### Crystals of space group Cm that contain selenium and their calculated density, band gap and volume per atom

Listed below are the density, band gap and volume per atom of 10 crystals of space group Cm that contain selenium. The values were calculated with CP2K at the PBE+D3(BJ) level.

| crystal | density (g/cm³) | band gap (eV) | volume per atom (Å³) |
|---|---|---|---|
| Cd3Te2Se | 5.6 | 0.4 | 33.0 |
| Cu2GeSe3 | 5.5 | 0.0 | 21.9 |
| Zn2TeSe | 5.5 | 0.9 | 25.7 |
| Cd3Se2S | 5.3 | 0.7 | 27.6 |
| SnSeS | 5.3 | 0.6 | 24.1 |
| Cd6TeSe2S3 | 5.2 | 0.5 | 28.2 |
| Sn2SeS3 | 4.9 | 0.7 | 23.3 |
| Ge2Se3S | 4.1 | 0.7 | 27.7 |
| Ge2SeS3 | 3.4 | 1.2 | 26.0 |
| Li3PSe3S | 3.2 | 1.9 | 21.0 |

Crystals with a larger band gap tend to show a lower density. An exception is provided by Zn2TeSe and Cd6TeSe2S3: Zn2TeSe has the larger band gap (0.9 eV against 0.5 eV), yet its density is higher (5.5 g/cm³ against 5.2 g/cm³). The upper end of the band gap range is occupied by Li3PSe3S (1.9 eV) and the lower end by Cu2GeSe3 (0.0 eV). Averaged over the 7 crystals that contain sulfur, the band gap amounts to 0.9 eV. The average over the rest of the table is 0.4 eV.